Here we look at 9 crystals that contain lithium. Their density, basal-plane Drude plasma energy and product of resistivity and mean free path, as listed below, are results of calculations with PBE, performed in VASP. Only the mean atomic mass is not a calculated quantity here, as it follows from the formula.

```
crystal   structure  density (g/cm³)  mean atomic mass (u)  basal-plane Drude plasma energy (eV)  resistivity × mean free path (×10⁻¹⁶ Ω m²)
LiAg         P4/mmm             5.96                 57.41                                 7.383                                       10.00
LiZn5         P-62m             6.33                 55.64                                 6.984                                       11.25
LiMg5         P-62m             1.60                 21.41                                 5.982                                       12.46
Li2Mg        I4/mmm             1.06                 12.73                                 7.070                                        9.22
LiAu      NiAs type             8.92                101.95                                 3.614                                       15.77
LiMg2Ag3      P-3m1             5.89                 63.19                                 7.901                                        9.39
Li5Mg         P-62m             0.81                  9.83                                 5.737                                       11.16
LiMg         P4/mmm             1.29                 15.62                                 7.037                                        9.86
LiBi         P4/mmm             7.45                107.96                                 9.303                                       10.12
```

Broadly speaking, the product of resistivity and mean free path decreases as the basal-plane Drude plasma energy increases in this set, so that a higher basal-plane Drude plasma energy generally means a smaller product of resistivity and mean free path. The trend does not hold for LiBi and Li2Mg. Although the basal-plane Drude plasma energy of LiBi is higher (9.303 eV compared with 7.070 eV), its product of resistivity and mean free path of 10.12 ×10⁻¹⁶ Ω m² is larger than the 9.22 ×10⁻¹⁶ Ω m² of Li2Mg. Of the crystals in the table, LiAu has the largest product of resistivity and mean free path, 15.77 ×10⁻¹⁶ Ω m², and Li2Mg has the smallest, 9.22 ×10⁻¹⁶ Ω m².